Crystals of two elements: mean nearest-neighbour distance, maximum zone-centre phonon frequency without LO shift and minimum optical phonon frequency

For 7 crystals of two elements, the mean nearest-neighbour distance, maximum zone-centre phonon frequency without LO shift and minimum optical phonon frequency were calculated with PBE, using CP2K 2026.2. The values are given in the table below.

```
crystal,structure,mean nearest-neighbour distance (Å),"max. phonon at Γ, no LO shift (cm⁻¹)",min. optical phonon at Γ (cm⁻¹)
AgMo3,P4/mmm,2.656,249.9,59
Al3Cu,P4/mmm,2.675,283.6,115
CuPt,P4/mmm,2.674,218.2,138
AlMo3,Pm-3n,2.565,342.5,155
ZnRe2,I4/mmm,2.627,222.4,172
ReO3,P6_322,1.897,879.8,206
Al2Os,I4/mmm,2.622,459.1,247
```

The smallest mean nearest-neighbour distance is obtained for ReO3, with 1.897 Å, and the largest for Al3Cu, with 2.675 Å. For most entries, a larger mean nearest-neighbour distance is accompanied by a lower minimum optical phonon frequency. This does not hold for Al3Cu and AgMo3. The mean nearest-neighbour distance of Al3Cu is larger (2.675 Å against 2.656 Å), but its minimum optical phonon frequency is higher (115 cm⁻¹ against 59 cm⁻¹). AgMo3 (mean nearest-neighbour distance 2.656 Å, minimum optical phonon frequency 59 cm⁻¹) and ZnRe2 (mean nearest-neighbour distance 2.627 Å, minimum optical phonon frequency 172 cm⁻¹) agree closely in the first property but not in the second.